All values below are calculated results, not measurements: mean nearest-neighbour distance, formation energy and density of states near the Fermi level of 8 crystals that contain nitrogen, obtained with r2SCAN+D3(BJ) using the unnamed code.

| crystal | structure | mean nearest-neighbour distance (Å) | formation energy (eV/atom) | DOS within 0.2 eV of the Fermi level (states/eV per atom) |
|---|---|---|---|---|
| WMoN2 | P-6m2 | 2.16 | -0.3587 | 0.508 |
| VMoN2 | P-6m2 | 2.09 | -0.9598 | 0.460 |
| TaMoN2 | P-6m2 | 2.20 | -0.8779 | 0.453 |
| NbMoN2 | P-6m2 | 2.19 | -0.8986 | 0.446 |
| W2N3 | P6_3/mmc | 2.04 | -0.2112 | 0.354 |
| Al3BSb2N2 | Pm | 1.98 | -0.3403 | 0.232 |
| Ga3BSb2N2 | Pm | 2.02 | -0.1434 | 0.226 |
| In3BSb2N2 | Pm | 2.18 | -0.0514 | 0.155 |

Density of states near the Fermi level ranges from 0.155 states/eV per atom for In3BSb2N2 to 0.508 states/eV per atom for WMoN2. Sorting by density of states near the Fermi level roughly reverses the order by formation energy, with a higher density of states near the Fermi level usually meaning a lower formation energy. The tendency breaks for WMoN2 and NbMoN2. Although the density of states near the Fermi level of WMoN2 (0.508 states/eV per atom) is higher than that of NbMoN2 (0.446 states/eV per atom), the formation energy of WMoN2 (-0.3587 eV/atom) is higher than that of NbMoN2 (-0.8986 eV/atom).